Minimum direct gap and volume per atom of crystals of space group Pm: calculated values

The table below lists the minimum direct gap and volume per atom of 11 crystals of space group Pm, as they were calculated with WC in SIESTA.

| crystal | minimum direct gap (eV) | volume per atom (Å³) |
|---|---|---|
| ZnAl6SiN8 | 2.8 | 10.5 |
| Zr3Si3N8 | 1.8 | 13.6 |
| Al4AsP3 | 1.7 | 21.3 |
| Mg3Zn5O8 | 1.6 | 12.4 |
| ZnGa6SiN8 | 1.7 | 11.2 |
| Zr2SnPb3O9 | 2.6 | 14.4 |
| Ge3Sn3N8 | 0.5 | 14.4 |
| Ti3Si3N8 | 2.0 | 12.0 |
| Al2GaInSbAsP2 | 0.2 | 24.7 |
| In4AsP3 | 0.4 | 26.4 |
| Hf2SiSnO8 | 2.5 | 11.3 |

Where the volume per atom was larger, the minimum direct gap was mostly smaller. One exception was Zr2SnPb3O9: its volume per atom was larger than that of ZnGa6SiN8 (14.4 Å³ against 11.2 Å³), yet its minimum direct gap, 2.6 eV, was larger than the 1.7 eV of ZnGa6SiN8. The largest volume per atom in the table was that of In4AsP3, 26.4 Å³, and the smallest was that of ZnAl6SiN8, 10.5 Å³.